Table of surface energy, ionisation energy and mean nearest-neighbour distance for films that contain germanium

The table below lists surface energy, ionisation energy and mean nearest-neighbour distance for 14 films that contain germanium. All values were calculated at the PBEsol level with VASP.

| crystal | crystal structure | film | surface energy (J/m²) | ionisation energy (eV) | mean nearest-neighbour distance (Å) |
|---|---|---|---|---|---|
| SiGeN2O(010) | Cm | 6.0 Å | 1.9 | 6.599 | 1.684 |
| MgGeN2(100) | Pna2_1 | 5.5 Å | 1.6 | 4.978 | 1.825 |
| SiGeO4(010) | Pc | 14.2 Å | 1.5 | 8.051 | 1.646 |
| ZnGeN2(010) | P2_1/c | 9.6 Å | 1.4 | 5.854 | 1.861 |
| Al2Ga2GeO8(001) | C2/m | 7.6 Å | 1.4 | 6.754 | 1.819 |
| GeO2(001) | rutile | 5.8 Å | 1.3 | 8.201 | 1.799 |
| Y2HfGeO7(010) | Cm | 4.6 Å | 1.3 | 4.953 | 1.900 |
| ZrGeO4(001) | I4_1/a | 5.3 Å | 1.1 | 7.408 | 1.834 |
| SrGeTeO6(11-20) | P312 | 5.1 Å | 1.0 | 6.082 | 1.885 |
| GeTe2O6(010) | P2_1/c | 10.3 Å | 0.8 | 6.864 | 1.896 |
| MgGeAs2(010) | Pna2_1 | 8.4 Å | 0.5 | 5.236 | 2.438 |
| CdGeP2(11-20) | R3m | 4.0 Å | 0.4 | 5.641 | 2.303 |
| Zn2GeSn2O8(100) | C2/m | 10.4 Å | 0.3 | 7.302 | 1.939 |
| GeSnSb2Te3Se2(010) | Cm | 5.9 Å | 0.2 | 4.470 | 2.686 |

Crystals with a higher surface energy tend to have a smaller mean nearest-neighbour distance, though not in every case. The tendency does not hold for MgGeN2(100) compared with GeO2(001). With a higher surface energy (1.6 J/m², against 1.3 J/m² for GeO2(001)), MgGeN2(100) has a larger mean nearest-neighbour distance, 1.825 Å against 1.799 Å. In this table the mean nearest-neighbour distance is largest for GeSnSb2Te3Se2(010) and smallest for SiGeO4(010), with values of 2.686 Å and 1.646 Å.